For 6 sheets that contain selenium, the mean nearest-neighbour distance, layer spacing, density of states near the Fermi level and energy above the bulk were calculated with rev-vdW-DF2, using Quantum ESPRESSO 7.5, and are collected in the table that follows.

| crystal | form | mean nearest-neighbour distance (Å) | layer spacing (Å) | DOS within 0.2 eV of the Fermi level (states/eV per atom) | energy above the bulk (J/m²) |
|---|---|---|---|---|---|
| PtSe2 | 4 layers | 2.5297 | 5.1081 | 0.188 | 0.441 |
| TiSe2 | 2 layers | 2.5530 | 6.0782 | 0.264 | 0.393 |
| VSe2 | 5 layers | 2.4718 | 6.1932 | 0.799 | 0.386 |
| NbBSe | 2 layers | 2.3008 | 9.9786 | 0.249 | 0.352 |
| HfTeSe | 2 layers | 2.7414 | 6.7229 | 0.224 | 0.319 |
| HfSnTe2Se2 | 2 layers | 2.7435 | 6.5671 | 0.218 | 0.298 |

On the whole, crystals with a larger layer spacing have a lower energy above the bulk. The tendency does not hold in every case. Compare NbBSe and HfSnTe2Se2: the former has the larger layer spacing (9.9786 Å against 6.5671 Å), but its energy above the bulk is higher (0.352 J/m² against 0.298 J/m²). The energy above the bulk is highest for PtSe2, which reaches 0.441 J/m², and lowest for HfSnTe2Se2, which has 0.298 J/m².